Calculated band gaps for crystals of two elements

For 7 crystals of two elements, the table gives the band gaps as calculated with PBE+D3 using PySCF 2.15.1. The crystal structures were relaxed with r2SCAN beforehand. Mean atomic masses come from the chemical formulas, not from the calculations.

```
crystal,structure,mean atomic mass (u),band gap (eV)
MgO,rock salt,20,4.727
NaF,rock salt,21,6.627
AlP,wurtzite,29,1.999
GaP,zinc blende,50,1.619
SrS,rock salt,60,2.854
InP,zinc blende,73,0.570
Ag2S,Cmcm,83,1.245
```

The largest band gap is found for NaF and the smallest for InP, with 6.627 eV and 0.570 eV. In most cases, a crystal with a larger band gap has a lower mean atomic mass. Compared with MgO, NaF has the larger band gap (6.627 eV against 4.727 eV) and still the higher mean atomic mass (21 u against 20 u). A mean band gap of 1.396 eV holds for the 3 crystals that contain phosphorus, and one of 3.863 eV for the others.